Maximum shift of a host atom, defect formation energy and gap between filled and empty levels across argon interstitials

Below, 17 argon interstitials are compared by their maximum shift of a host atom, defect formation energy and gap between filled and empty levels. Every entry is a calculated result, obtained with r2SCAN in VASP.

| crystal | crystal structure | defect | max. shift of a host atom (Å) | defect formation energy (eV) | gap between filled and empty levels (eV) |
|---|---|---|---|---|---|
| InAs | wurtzite | Ar interstitial, cell of 37 atoms | 0.17 | 2.4 | 0.1 |
| GaSb | zinc blende | Ar interstitial, cell of 33 atoms | 0.16 | 3.3 | 0.4 |
| Cd3TeSeS | P3m1 | Ar interstitial, cell of 25 atoms | 0.19 | 2.3 | 0.4 |
| AlIn2P3 | P3m1 | Ar interstitial, cell of 25 atoms | 1.52 | 4.7 | 0.4 |
| AlIn4As4P | Cm | Ar interstitial, cell of 31 atoms | 0.23 | 3.4 | 0.6 |
| AlIn3N4 | Pm | Ar interstitial, cell of 33 atoms | 1.56 | 6.1 | 0.6 |
| SiGe | wurtzite | Ar interstitial, cell of 37 atoms | 0.15 | 4.6 | 0.6 |
| WO3 | ReO3 type | Ar interstitial, cell of 33 atoms | 0.05 | 1.9 | 0.9 |
| KMgBi | P4/nmm | Ar interstitial, cell of 25 atoms | 0.21 | 1.2 | 1.0 |
| YSc2InN4 | Pmmm | Ar interstitial, cell of 33 atoms | 0.59 | 9.8 | 1.2 |
| Al2Ga3InN6 | P3m1 | Ar interstitial, cell of 37 atoms | 1.25 | 7.2 | 1.5 |
| Sc3AlN4 | P-43m | Ar interstitial, cell of 33 atoms | 1.92 | 5.7 | 1.7 |
| AlInP2 | P-4m2 | Ar interstitial, cell of 33 atoms | 0.18 | 5.0 | 1.9 |
| SrGa2Se4 | Cccm | Ar interstitial, cell of 29 atoms | 0.09 | 0.6 | 2.3 |
| La3AgSiS7 | P6_3 | Ar interstitial, cell of 25 atoms | 0.90 | 3.0 | 2.3 |
| LaNbO4 | I4_1/a | Ar interstitial, cell of 25 atoms | 0.56 | 4.9 | 3.9 |
| Si5GeN8 | Pm | Ar interstitial, cell of 29 atoms | 0.24 | 3.3 | 4.6 |

The maximum shift of a host atom ranges from 0.05 Å for the Ar interstitial in WO3 to 1.92 Å for the Ar interstitial in Sc3AlN4. The table shows a tendency for the maximum shift of a host atom to grow as the defect formation energy grows.

The tendency does not hold for the Ar interstitial in AlInP2 and the Ar interstitial in La3AgSiS7: the Ar interstitial in AlInP2 has the higher defect formation energy, 5.0 eV against 3.0 eV, but a smaller maximum shift of a host atom, 0.18 Å against 0.90 Å. The 6 crystals that contain aluminium have a mean maximum shift of a host atom of 1.11 Å. For the others, the mean is 0.30 Å. The defect energies are for neutral defects. They refer to atoms exchanged with the pure elements.